Each row is one of 11 films with (101) faces, with its density of states near the Fermi level and work function as calculated with r2SCAN in GPAW. One thing to keep in mind is that the structures were relaxed beforehand with a different method, PBE.

| crystal | crystal structure | film | DOS within 0.2 eV of the Fermi level (states/eV per atom) | work function (eV) |
|---|---|---|---|---|
| WSi2(101) | I4/mmm | 14.9 Å | 0.35 | 5.125 |
| Pt2Si(101) | I4/mmm | 9.9 Å | 0.30 | 4.966 |
| TaSi2(101) | I4/mmm | 9.1 Å | 0.48 | 4.861 |
| Al10Cu3Ru2(101) | – | 10 Å, Ru at the surface | 0.35 | 4.680 |
| Al2Cu(101) | – | 10 Å, Cu at the surface | 0.36 | 4.615 |
| SrRh2Ge2(101) | I4/mmm | 3.9 Å | 0.72 | 4.555 |
| BaRu2As2(101) | I4/mmm | 7.9 Å | 0.81 | 4.167 |
| TiH2(101) | I4/mmm | 12.7 Å | 0.46 | 4.071 |
| Ta2Si(101) | I4/mcm | 7.9 Å | 0.73 | 4.027 |
| Ti3H4Cl2(101) | – | 8 Å, Cl at the surface | 0.37 | 3.901 |
| Hf2Ga(101) | I4/mcm | 10.4 Å | 0.84 | 3.713 |

If we look down the density of states near the Fermi level column, Hf2Ga(101) has the highest density of states near the Fermi level, 0.84 states/eV per atom, while Pt2Si(101) has the lowest density of states near the Fermi level, 0.30 states/eV per atom. On the whole, work function and density of states near the Fermi level pull in opposite directions, in the sense that crystals whose work function is larger mostly have a lower density of states near the Fermi level. Not every pair fits. With 4.555 eV, SrRh2Ge2(101) has a larger work function than Ti3H4Cl2(101) (3.901 eV), and still its density of states near the Fermi level of 0.72 states/eV per atom is higher than that of Ti3H4Cl2(101), 0.37 states/eV per atom. If you put TaSi2(101) next to Al2Cu(101), you see the tendency fail again. The work function of TaSi2(101) is larger (4.861 eV against 4.615 eV), but its density of states near the Fermi level (0.48 states/eV per atom) is higher than that of Al2Cu(101) (0.36 states/eV per atom). A pair worth pointing out is TiH2(101) and Ta2Si(101), whose work function is nearly equal at 4.071 eV and 4.027 eV while their density of states near the Fermi level clearly isn't, at 0.46 states/eV per atom and 0.73 states/eV per atom.